## Calculated formation energy and band gap of crystals of space group R3m that contain sulfur

This table gives the formation energy and band gap of 10 crystals of space group R3m that contain sulfur. The figures were calculated, using PBEsol within Quantum ESPRESSO. The column of mean atomic masses needs no calculation, since it comes straight from the formula.

```json
[
  {"crystal": "Cd5TeS4", "formation energy (eV/atom)": -0.55, "mean atomic mass (u)": 81.8, "band gap (eV)": 0.0},
  {"crystal": "Be2SeSO2", "formation energy (eV/atom)": -0.67, "mean atomic mass (u)": 26.8, "band gap (eV)": 0.0},
  {"crystal": "Be5Hg2TeS6", "formation energy (eV/atom)": -0.60, "mean atomic mass (u)": 54.7, "band gap (eV)": 0.0},
  {"crystal": "CuGeAsS", "formation energy (eV/atom)": -0.21, "mean atomic mass (u)": 60.8, "band gap (eV)": 0.0},
  {"crystal": "AlCdSbS", "formation energy (eV/atom)": -0.42, "mean atomic mass (u)": 73.3, "band gap (eV)": 0.2},
  {"crystal": "Ge4SnTe4S", "formation energy (eV/atom)": -0.16, "mean atomic mass (u)": 95.2, "band gap (eV)": 0.4},
  {"crystal": "BePb3SeS3", "formation energy (eV/atom)": -0.40, "mean atomic mass (u)": 100.7, "band gap (eV)": 0.4},
  {"crystal": "Pb5Te2SeS2", "formation energy (eV/atom)": -0.30, "mean atomic mass (u)": 143.4, "band gap (eV)": 0.7},
  {"crystal": "Zn7Se2S5", "formation energy (eV/atom)": -0.77, "mean atomic mass (u)": 55.4, "band gap (eV)": 1.4},
  {"crystal": "Mg5Zn3Se7S", "formation energy (eV/atom)": -1.02, "mean atomic mass (u)": 56.4, "band gap (eV)": 1.6}
]
```

The mean atomic mass and the formation energy tend to rise together: a higher mean atomic mass mostly goes with a higher formation energy. The trend does not hold for Cd5TeS4 and CuGeAsS. Although the mean atomic mass of Cd5TeS4 is higher (81.8 u against 60.8 u), its formation energy of -0.55 eV/atom is lower than the -0.21 eV/atom of CuGeAsS. The highest formation energy in the table belongs to Ge4SnTe4S, at -0.16 eV/atom, and the lowest to Mg5Zn3Se7S, at -1.02 eV/atom.